This table holds calculated effective hole mass, minimum direct gap and formation energy for 10 crystals of space group C2/m that contain oxygen. The method is PBEsol, the program VASP 6.6.1.

```
crystal    hole mass (mₑ)  minimum direct gap (eV)  formation energy (eV/atom)
LuYSi2O7              2.7                      4.7                       -3.32
Ba2Nb2O7              2.6                      4.4                       -2.94
Mg3CdO4               1.2                      2.7                       -2.33
Zr3Ti2O10             1.0                      2.5                       -3.27
Ga4SnO8               2.9                      2.1                       -1.92
LaAlAg2O4             0.8                      1.7                       -1.96
Ca2HfPtO6             2.7                      1.5                       -2.57
Ca2ZrPtO6             2.7                      1.5                       -2.52
Cs2CuAgO2             0.8                      1.3                       -0.90
TaGaN2O               0.7                      1.2                       -1.14
```

Crystals with a larger minimum direct gap mostly have a lower formation energy. Ga4SnO8 and Ca2HfPtO6 run against this: Ga4SnO8 has the larger minimum direct gap (2.1 eV against 1.5 eV), yet its formation energy is higher (-1.92 eV/atom against -2.57 eV/atom). The formation energy ranges from -3.32 eV/atom for LuYSi2O7 to -0.90 eV/atom for Cs2CuAgO2.